Calculations with r2SCAN in VASP 6.6.1 gave the band gaps of 10 crystals that contain silicon, which are collected in the table. The crystal structures had been relaxed beforehand with a different method, PBE. Mean atomic masses follow from the formulas alone and are not part of the computed results.

| crystal | structure | mean atomic mass (u) | band gap (eV) |
|---|---|---|---|
| Si3N4 | Fd-3m | 20 | 3.927 |
| Al2SiGeO7 | Cm | 24 | 4.135 |
| Si5SnC6 | R3 | 28 | 2.758 |
| ZrSiGeO6 | P2 | 32 | 4.955 |
| TiSi | I-4m2 | 38 | 0.000 |
| Si3Ge2C | Pm | 40 | 0.000 |
| CoNiRu2Si8 | R3m | 45 | 0.000 |
| Si2Ge3Sn | Imm2 | 65 | 0.491 |
| Ni3IrSi2Ge2 | Pm | 71 | 0.000 |
| TaW3Si8 | I4/mmm | 80 | 0.000 |

A larger band gap mostly goes together with a lower mean atomic mass in this table. Si2Ge3Sn and TiSi do not follow the tendency. The band gap is 0.491 eV for Si2Ge3Sn and 0.000 eV for TiSi, so larger for Si2Ge3Sn, while the mean atomic mass of Si2Ge3Sn (65 u) is higher than that of TiSi (38 u).